Calculated effective electron mass and minimum direct gap for crystals that contain cadmium

This table holds calculated values of the effective electron mass and minimum direct gap for 13 crystals that contain cadmium. The calculations were done in VASP at the rev-vdW-DF2 level.

| crystal | structure | electron mass (mₑ) | minimum direct gap (eV) |
|---|---|---|---|
| CdSiCl6 | R3 | 0.6 | 3.600 |
| Cd3Br4Cl2 | P-1 | 0.3 | 2.878 |
| ZnCdBr4 | P2/m | 0.3 | 2.811 |
| Cd2SO4 | P2/c | 0.4 | 2.397 |
| Cd3SnBr8 | P-6m2 | 0.4 | 1.824 |
| CdPb3O4 | P4mm | 0.5 | 1.584 |
| CdGeO2 | P4mm | 0.5 | 1.530 |
| CdSnO2 | Pm | 0.6 | 1.518 |
| CdSnO2 | Cm | 1.2 | 1.507 |
| CdSnP2S6 | R-3 | 0.5 | 1.407 |
| CdSnO2 | P4/nmm | 0.6 | 1.314 |
| Mg2CdGeO4 | P4mm | 0.5 | 1.096 |
| Cd2TeS | P-4m2 | 0.1 | 0.357 |

- The largest minimum direct gap in the table belongs to CdSiCl6 (3.600 eV). The smallest minimum direct gap belongs to Cd2TeS (0.357 eV).
- We find no clear connection between the effective electron mass and the minimum direct gap in these crystals.
- For the 3 crystals that contain bromine, the mean minimum direct gap comes to 2.504 eV. The remaining crystals average 1.631 eV.